# Calculated formation energy, lattice parameter c and mean nearest-neighbour distance for crystals of space group I-42m that contain nitrogen

For 7 crystals of space group I-42m that contain nitrogen, formation energy, lattice parameter c and mean nearest-neighbour distance were computed using PBE in Quantum ESPRESSO 7.5, and the results are collected below. Unlike the other columns, the mean atomic mass needs no calculation, only the formula.

```
crystal       formation energy (eV/atom)  c (Å)  mean nearest-neighbour distance (Å)  mean atomic mass (u)
CsRbHf2Cu2N4                     -0.5591  13.54                                2.298                 75.85
YAlIn2N4                         -0.6216   9.46                                2.033                 50.19
AlIn2AsN4                         0.0360   9.61                                2.017                 48.45
AlGaIn2N4                        -0.3558   9.59                                1.996                 47.80
ScAlIn2N4                        -0.6659   9.50                                2.013                 44.70
AlIn2BN4                         -0.2813   9.26                                1.809                 40.43
K2Li2HfTiN4                      -0.8854  12.32                                2.175                 37.45
```

The mean nearest-neighbour distance mostly follows the lattice parameter c: the larger the one, the larger the other, with some exceptions. Compare AlGaIn2N4 with YAlIn2N4. The lattice parameter c of AlGaIn2N4 is 9.59 Å, that of YAlIn2N4 9.46 Å, and yet the mean nearest-neighbour distance of AlGaIn2N4 (1.996 Å) is smaller than that of YAlIn2N4 (2.033 Å). Between AlIn2BN4 (9.26 Å) and CsRbHf2Cu2N4 (13.54 Å) lies the whole spread of lattice parameter c in this table.